## Table of lattice parameter a and lattice parameter b for crystals of space group Pm that contain ruthenium

Listed here are 9 crystals of space group Pm that contain ruthenium with their lattice parameter a and lattice parameter b, calculated at the PBE level using Quantum ESPRESSO.

```
crystal       a (Å)  b (Å)
NiPtRu6Si4   5.2933   4.02
PdPt2RuSi4   5.5145   3.51
PdPtRu2Si4   5.6116   3.16
Pt5RuSiGe2   6.3967   3.76
CoNiRu6Si4   5.2341   3.96
NiPdRu6Si4   5.2876   4.01
Pt2Ru2Si3Ge  5.7090   3.20
Ni2PtRuSi4   5.4494   3.19
Al2RhRu      5.1956   4.24
```

Where one crystal has a larger lattice parameter b than another, its lattice parameter a is in most cases smaller. Pt5RuSiGe2 does not fit this tendency: its lattice parameter b is larger than that of Ni2PtRuSi4 (3.76 Å against 3.19 Å), yet its lattice parameter a is larger (6.3967 Å against 5.4494 Å). NiPtRu6Si4 and CoNiRu6Si4 also depart from the tendency. Although the lattice parameter b of NiPtRu6Si4 is larger, at 4.02 Å compared with 3.96 Å for CoNiRu6Si4, its lattice parameter a (5.2933 Å) is larger than that of CoNiRu6Si4 (5.2341 Å). Averaged over the 6 crystals that contain platinum, the lattice parameter a is 5.6624 Å. For the rest of the table, the mean is 5.2391 Å. At 6.3967 Å, the lattice parameter a of Pt5RuSiGe2 is the largest in the set. The smallest lattice parameter a belongs to Al2RhRu, with 5.1956 Å.